**Density of states near the Fermi level, defect formation energy, outward shift of the neighbours and maximum shift of a host atom calculated for point defects in crystals that contain molybdenum**

The following table summarizes the density of states near the Fermi level, defect formation energy, outward shift of the neighbours and maximum shift of a host atom of 14 point defects in crystals that contain molybdenum, as calculated with the unnamed plane-wave code at the PBEsol level.

```
crystal     crystal structure                                                defect  DOS within 0.4 eV of the Fermi level (states/eV per atom)  defect formation energy (eV)  mean outward shift of neighbours (Å)  max. shift of a host atom (Å)
HfMoCN                   P3m1                     N-on-C antisite, cell of 36 atoms                                                       0.36                          -1.7                                  0.00                            0.0
NbW2Mo2C5                P3m1            C vacancy (next to 6 Mo), cell of 39 atoms                                                       0.33                           2.2                                  0.02                            0.0
WMo                      C2/m   Mo vacancy (next to 4 Mo and 4 W), cell of 23 atoms                                                       0.58                           3.4                                 -0.01                            0.0
Nb3Mo13                 Pm-3m                          Nb vacancy, cell of 31 atoms                                                       0.66                           3.7                                 -0.04                            0.0
MoB4                     Immm                          Mo vacancy, cell of 39 atoms                                                       0.17                           4.2                                 -0.06                            0.1
HfTiMo2Si4               C2/m                   Ti-on-Mo antisite, cell of 32 atoms                                                       0.45                          -0.4                                  0.02                            0.1
HfMoAs2                  Imm2  As vacancy (next to 4 Hf and 2 Mo), cell of 35 atoms                                                       0.36                           3.6                                 -0.03                            0.1
MoB2                 P6_3/mmc                          Mo vacancy, cell of 47 atoms                                                       0.28                           2.1                                 -0.04                            0.1
TiCo6Mo                 P-6m2            Co vacancy (site 1 of 2), cell of 23 atoms                                                       1.20                           2.2                                 -0.01                            0.1
TaCo6Mo                 P-6m2            Co vacancy (site 2 of 2), cell of 23 atoms                                                       1.00                           2.2                                 -0.02                            0.1
ZrHfWMo3                  R3m                          Mo vacancy, cell of 23 atoms                                                       0.78                           3.6                                 -0.11                            0.1
TiMo                     Cmmm                          Mo vacancy, cell of 31 atoms                                                       1.18                           2.8                                 -0.02                            0.1
WMoN2                    P3m1             W vacancy (site 1 of 2), cell of 31 atoms                                                       0.40                           0.3                                 -0.01                            0.1
AlMoB                    Cmcm                          Mo vacancy, cell of 29 atoms                                                       0.29                           2.9                                 -0.04                            0.2
```

Of all entries, the Mo vacancy in MoB4 shows the highest defect formation energy (4.2 eV) and the N-on-C antisite in HfMoCN the lowest (-1.7 eV). A higher defect formation energy is generally accompanied by a smaller outward shift of the neighbours, although the trend is not strict. A deviation is observed for the Mo vacancy in WMo compared with the Mo vacancy in MoB2. Its defect formation energy is higher (3.4 eV against 2.1 eV), but its outward shift of the neighbours (-0.01 Å) is larger than that of the Mo vacancy in MoB2 (-0.04 Å).

Neutral defects are assumed throughout, and the pure elements serve as the reservoir with which atoms are exchanged.